The following table gives the surface energy and work function for 12 films with (110) faces. The values are results of PBEsol calculations run in CP2K.

```
crystal         crystal structure    film  surface energy (J/m²)  work function (eV)
WMo2(110)                  I4/mmm   6.6 Å                  3.383                 4.8
TiNbSi4(110)                 F222   6.2 Å                  2.715                 4.4
WSi2(110)                  I4/mmm  11.4 Å                  2.560                 4.4
HfPtGe(110)          half-Heusler   6.5 Å                  2.205                 4.5
Ga2CoRu(110)               P4/mmm   4.1 Å                  2.007                 4.8
MoC(110)              zinc blende   4.9 Å                  1.967                 4.9
NbAs(110)                  I4_1md   3.6 Å                  1.930                 4.4
TiTa2W2C5(110)             I4/mmm   4.4 Å                  1.796                 3.7
TiNbGe4(110)                 F222   6.5 Å                  1.600                 4.5
Zn2NiCu(110)                 Pmmm   8.3 Å                  1.438                 4.8
MnNi2Sb(110)              Heusler   8.4 Å                  1.060                 4.5
NiPdSiGe(110)                Pmm2   4.6 Å                  0.988                 4.7
```

Comparing the columns for work function and surface energy reveals no consistent trend. Averaged over the 3 crystals that contain nickel, the surface energy is 1.162 J/m². The average for the other crystals is 2.240 J/m².